Using VASP with PBEsol, we calculated the work function and density of states near the Fermi level of 13 films with (0001) faces, and the results are collected in the table.

| crystal | crystal structure | film | work function (eV) | DOS within 0.2 eV of the Fermi level (states/eV per atom) |
|---|---|---|---|---|
| SbAs(0001) | – | 7 Å, As at the surface | 5.01 | 0.2 |
| Ga3Pt2(0001) | P-3m1 | 20.9 Å | 4.44 | 0.2 |
| Cd(0001) | hcp | 16.9 Å | 4.01 | 0.2 |
| ZnAlGa(0001) | R-3m | 13.8 Å | 4.32 | 0.3 |
| Ga2InAu2(0001) | P6_3/mmc | 19.3 Å | 4.20 | 0.4 |
| TaAlGe(0001) | – | 9 Å, Al at the surface | 4.24 | 0.6 |
| Ti3In2(0001) | – | 12 Å, In at the surface | 4.22 | 0.7 |
| CrMo2Sn6(0001) | – | 7 Å, Mo at the surface | 4.36 | 0.8 |
| Co(0001) | hcp | 17.8 Å | 5.13 | 0.9 |
| Ti11Ta2(0001) | – | 12 Å, Ta at the surface | 3.50 | 1.1 |
| Ni3S2(0001) | R32 | 7.0 Å | 5.34 | 1.1 |
| FeCo2(0001) | – | 12 Å, Co at the surface | 5.16 | 1.3 |
| Lu3Hf2(0001) | – | 13 Å, Hf at the surface | 4.15 | 2.0 |

Values of work function range from 3.50 eV for Ti11Ta2(0001) up to 5.34 eV for Ni3S2(0001). In this set, knowing the work function of a crystal says little about its density of states near the Fermi level.